Below are 9 films with (001) faces with their work function and density of states near the Fermi level. All values are calculated, with PBEsol in CP2K 2026.2. Before the calculations, the crystal structures had been relaxed with r2SCAN.

| crystal | crystal structure | film | work function (eV) | DOS within 0.2 eV of the Fermi level (states/eV per atom) |
|---|---|---|---|---|
| CoIrSiGe(001) | P2_1 | 4.7 Å | 5.0 | 0.412 |
| NiSi(001) | Pmmn | 9.4 Å | 4.7 | 0.439 |
| NiPdSiGe(001) | P2_1 | 11.1 Å | 4.6 | 0.472 |
| Ag2Pt3(001) | C2/m | 9.0 Å | 4.6 | 0.889 |
| Ti2AlCu(001) | P2_1/m | 15.0 Å | 4.2 | 1.254 |
| Mg4Ni3(001) | C2/m | 5.3 Å | 4.2 | 0.834 |
| Sr2AlO4(001) | I4/mmm | 18.7 Å | 4.1 | 1.061 |
| ZrTa2C3(001) | I4/mmm | 20.3 Å | 4.0 | 0.341 |
| Cd(001) | I4/mmm | 13.0 Å | 3.9 | 0.389 |

- Of the crystals listed, CoIrSiGe(001) has the largest work function (5.0 eV) and Cd(001) the smallest work function (3.9 eV).
- Sorting the crystals by density of states near the Fermi level does not bring their work function into any recognisable order.
- Averaged over the 3 crystals that contain silicon, the work function is 4.8 eV. For the rest it is 4.2 eV.